**Point defects in crystals that contain aluminium: gap between filled and empty levels and maximum atomic spin moment**

The table below lists the gap between filled and empty levels and maximum atomic spin moment of 14 point defects in crystals that contain aluminium. All values were calculated with SCAN in VASP. For the relaxation of the crystal structures, which was done before these calculations, r2SCAN had been used.

```
crystal      crystal structure                                      defect  gap between filled and empty levels (eV)  max. spin moment of an atom (μB)
YAlN2                     R-3m                  Hg-doped, cell of 28 atoms                                     0.000                               0.1
Al2O3                     R-3c                Al vacancy, cell of 39 atoms                                     0.169                               0.5
ScAl2N3                     Cm                                     5.56% C                                     0.983                               0.3
Al2InN3                   P3m1                                      25% Pb                                     0.000                               0.4
Al5AsP4                   Imm2   P vacancy (site 1 of 2), cell of 29 atoms                                     0.302                               0.1
ScAl2InN4                 P3m1                Sc vacancy, cell of 31 atoms                                     0.139                               0.6
LuAl2GaO6                   R3  Al vacancy (site 2 of 2), cell of 39 atoms                                     0.765                               0.4
AlIn3N4                   P3m1  In vacancy (site 3 of 3), cell of 31 atoms                                     0.413                               0.6
Al7Sb2As2P3                R3m  Sb vacancy (site 1 of 2), cell of 55 atoms                                     0.000                               0.1
LaAlO3                    R-3c                                      25% Ru                                     0.447                               0.8
Al3InO6                     R3  Al vacancy (site 2 of 3), cell of 39 atoms                                     0.132                               0.6
Al2SiO5                    P-1                  Cd-doped, cell of 32 atoms                                     0.238                               0.4
Al3As2P                   Imm2                  Ti-doped, cell of 30 atoms                                     0.518                               0.9
MnAl2O4                 spinel                Mn vacancy, cell of 27 atoms                                     0.000                               4.2
```

No clear relation between maximum atomic spin moment and gap between filled and empty levels can be seen in this table.